The table lists the maximum gap near the Fermi level, maximum atomic spin moment and maximum shift of a host atom of 9 point defects in crystals that contain aluminium, as calculated with r2SCAN in VASP 6.6.1.

| crystal | crystal structure | defect | max. gap near the Fermi level (eV) | max. spin moment of an atom (μB) | max. shift of a host atom (Å) |
|---|---|---|---|---|---|
| GaAl3N4 | P3m1 | Al vacancy (site 3 of 3), cell of 31 atoms | 1.6 | 0.56 | 0.27 |
| Al3Ga2InN6 | Cm | Al vacancy (site 3 of 3), cell of 35 atoms | 1.2 | 0.54 | 0.27 |
| AlGaB4N6 | Pm | N vacancy (site 3 of 6), cell of 23 atoms | 2.2 | 0.31 | 0.18 |
| MgAl2S4 | spinel | Mg vacancy, cell of 27 atoms | 2.1 | 0.29 | 0.10 |
| Al4Sb2AsP | R3m | Al vacancy (next to 1 P and 3 Sb), cell of 31 atoms | 0.4 | 0.25 | 0.30 |
| AlGa2As3 | Imm2 | As vacancy (next to 1 Al and 3 Ga), cell of 29 atoms | 0.5 | 0.20 | 0.59 |
| AlAs | wurtzite | As vacancy, cell of 47 atoms | 1.1 | 0.15 | 0.30 |
| MgAl2Ga2CdO8 | Imm2 | Mg-on-Al antisite, cell of 28 atoms | 3.5 | 0.14 | 0.17 |
| Al3As2P | I-4m2 | P vacancy, cell of 29 atoms | 1.2 | 0.05 | 0.18 |

Where the maximum gap near the Fermi level is larger, the maximum shift of a host atom is mostly smaller. Against the trend, a larger maximum gap near the Fermi level is found for the Al vacancy in GaAl3N4 than for the P vacancy in Al3As2P (1.6 eV and 1.2 eV), whereas the maximum shift of a host atom of the Al vacancy in GaAl3N4 is larger: 0.27 Å, compared with 0.18 Å.